**Films with (010) faces: surface energy and mean nearest-neighbour distance**

Listed are 9 films with (010) faces with their surface energy and mean nearest-neighbour distance, as calculated with PET-MAD-S 1.6 in UPET 0.3.1.

\begin{tabular}{lrrrr}
\hline
crystal & crystal structure & film & surface energy (J/m²) & mean nearest-neighbour distance (Å) \\
\hline
Cu3Pt(010) & C2/m & 8.1 Å & 1.968 & 2.51 \\
ZrP2(010) & Pnma & 7.0 Å & 1.320 & 2.43 \\
TaW(010) & Cmmm & 9.1 Å & 2.920 & 2.72 \\
Al3Cu2(010) & C2/m & 4.4 Å & 1.404 & 2.55 \\
Rb2NiTe2(010) & Immm & 12.3 Å & 0.440 & 2.95 \\
TiSi2(010) & Fddd & 6.2 Å & 1.993 & 2.49 \\
Ta2O5(010) & Cmmm & 19.4 Å & 0.766 & 1.93 \\
TiWO4(010) & Cmmm & 13.9 Å & 0.933 & 1.94 \\
Y2Cl3(010) & C2/m & 3.8 Å & 0.626 & 2.64 \\
\hline
\end{tabular}

The largest mean nearest-neighbour distance, 2.95 Å, belongs to Rb2NiTe2(010), the smallest, 1.93 Å, to Ta2O5(010). The mean nearest-neighbour distance of these crystals shows no clear dependence on their surface energy.